**Crystals of space group C2/m compared by formation energy, Young's modulus and density**

Calculated values of formation energy, Young's modulus and density for 6 crystals of space group C2/m follow. All runs used SevenNet-0 in SevenNet.

| crystal | formation energy (eV/atom) | Young's modulus (GPa) | density (g/cm³) |
|---|---|---|---|
| InSbOF5 | -2.1218 | 24.8 | 4.6 |
| Al5Ni4Cu | -0.5683 | 120.2 | 5.4 |
| Al5Cu3Au2 | -0.2829 | 63.1 | 7.7 |
| Fe3CoNi2 | -0.0463 | 130.9 | 8.4 |
| MnCo3Ni2Pt2 | -0.0641 | 171.5 | 12.3 |
| Nb2W3 | -0.1518 | 91.9 | 14.5 |

The highest Young's modulus belongs to MnCo3Ni2Pt2, the lowest to InSbOF5. Young's modulus and formation energy mostly rise together here. Al5Ni4Cu runs against this: its Young's modulus is higher than that of Al5Cu3Au2 (120.2 GPa against 63.1 GPa), but its formation energy is lower (-0.5683 eV/atom against -0.2829 eV/atom). The Young's modulus averages 140.9 GPa over the 3 crystals that contain nickel and 59.9 GPa over all others.